Maximum gap near the Fermi level and defect formation energy in a set of point defects in crystals that contain selenium

For 14 point defects in crystals that contain selenium, the maximum gap near the Fermi level and defect formation energy were calculated with r2SCAN using VASP 6.6.1, and the results are collected in the table below.

```
crystal      crystal structure                                                       defect  max. gap near the Fermi level (eV)  defect formation energy (eV)
Pb4TeSe3                  Cmmm                            Pb interstitial, cell of 33 atoms                                0.24                          2.43
ZnCd3Te2Se2               P3m1  Cd-on-Se antisite (next to 1 Cd and 3 Zn), cell of 32 atoms                                0.29                          3.47
CdCu2GeSe4               I-42m                                 Cd vacancy, cell of 31 atoms                                0.40                          1.89
Pb2SeS                  P4/mmm                           Se-on-S antisite, cell of 32 atoms                                0.53                         -0.06
W2MoSeS5                     –    W vacancy (next to 5 S and 1 Se), sheet, cell of 26 atoms                                0.59                          6.68
Zn3Hg2SeS4                 R3m   Se-on-S antisite (next to 1 Hg and 3 Zn), cell of 30 atoms                                0.71                          0.08
ScAl2GaSe6                  R3            Ga-on-Al antisite (site 1 of 2), cell of 40 atoms                                0.95                          1.10
BaSe3                  P-42_1m                   Se vacancy (6-fold site), cell of 31 atoms                                1.07                          0.89
ZrSnSe2S2                  P-4           Se-on-Sn antisite (next to 4 Se), cell of 24 atoms                                1.11                          2.64
ZnCd3HgSe5                  Cm                   Se vacancy (site 6 of 6), cell of 39 atoms                                1.31                          1.80
MgCdSe2                   P3m1                          Se-on-Mg antisite, cell of 36 atoms                                1.37                          4.75
BeCd3Se2S2                Cmm2                          Cd-on-Be antisite, cell of 32 atoms                                1.69                          0.49
Zn3SeS2                   P3m1                   Se vacancy (site 2 of 2), cell of 35 atoms                                1.99                          3.73
ZnAlInSe4                  I-4                          Al-on-In antisite, cell of 35 atoms                                2.20                         -0.78
```

The maximum gap near the Fermi level ranges from 0.24 eV for the Pb interstitial in Pb4TeSe3 up to 2.20 eV for the Al-on-In antisite in ZnAlInSe4. The maximum gap near the Fermi level and the defect formation energy do not appear to be related in any consistent way here. The defects considered carry no charge. Their energies assume that atoms are exchanged with the pure elements.